Calculated values (r2SCAN+rVV10, VASP 6.6.1) of the minimum direct gaps are tabulated for 13 crystals of space group R3m. The crystal structures had been relaxed beforehand with r2SCAN+D3(BJ). Values of mean atomic mass follow directly from the chemical formula.

```
crystal,minimum direct gap (eV),mean atomic mass (u)
GaS,2.21,50.9
MoS2,1.81,53.4
ZrSeS,1.16,67.4
GaInSeS,1.27,73.9
GaSe,1.40,74.3
WS2,1.97,82.7
InSe,0.79,96.9
WSeS,1.84,98.3
GaTe,1.06,98.7
ScSbTe2Se,0.53,100.2
InSbTe2Se,0.42,114.2
Sb2Te2Se,0.54,115.5
Bi3SbTe6,0.54,151.4
```

A tendency is seen for the mean atomic mass to be lower in crystals whose minimum direct gap is larger. An exception is WSeS: its minimum direct gap is larger than that of ZrSeS (1.84 eV against 1.16 eV), yet its mean atomic mass is higher (98.3 u against 67.4 u). The tendency is also not followed by WS2 when compared with MoS2. Although a larger minimum direct gap is recorded for WS2 (1.97 eV, against 1.81 eV for MoS2), its mean atomic mass of 82.7 u is higher than that of MoS2, which is 53.4 u. These results do not establish that every crystal listed can be made. Some have been described only on paper.